Each row gives the band gap, ionisation energy and electron affinity of one of 9 films that contain nitrogen, as calculated with revPBE in GPAW 26.7.0. The crystal structures were relaxed beforehand with PBE.

\begin{tabular}{lrrrrr}
\hline
crystal & crystal structure & film & band gap (eV) & ionisation energy (eV) & electron affinity (eV) \\
\hline
BN(11-20) & wurtzite & 6.4 Å & 3.66 & 6.34 & 2.68 \\
ZnGeN2(010) & Pna2\_1 & 9.7 Å & 1.57 & 5.91 & 4.34 \\
Si3N4(0001) & P6\_3/m & 5.9 Å & 2.27 & 5.81 & 3.54 \\
AlGa2N3(010) & Imm2 & 14.3 Å & 2.06 & 5.72 & 3.66 \\
Ga4AsP2N(100) & – & 8 Å, N at the surface & 1.41 & 5.30 & 3.89 \\
AlGa2P2N(100) & Imm2 & 7.3 Å & 0.53 & 5.01 & 4.49 \\
MgSiN2(100) & Pna2\_1 & 13.3 Å & 2.26 & 4.65 & 2.39 \\
AlGaAsN(11-20) & R3m & 5.3 Å & 0.57 & 4.64 & 4.07 \\
GaInAsN(11-20) & P3m1 & 7.4 Å & 0.34 & 4.51 & 4.17 \\
\hline
\end{tabular}

As a rule, a larger electron affinity goes with a smaller band gap, though not in every case. ZnGeN2(010) and AlGaAsN(11-20) do not fit. The electron affinity is larger for ZnGeN2(010) (4.34 eV against 4.07 eV), while the band gap of ZnGeN2(010) is larger (1.57 eV against 0.57 eV). The largest band gap in the table belongs to BN(11-20) (3.66 eV), the smallest to GaInAsN(11-20) (0.34 eV).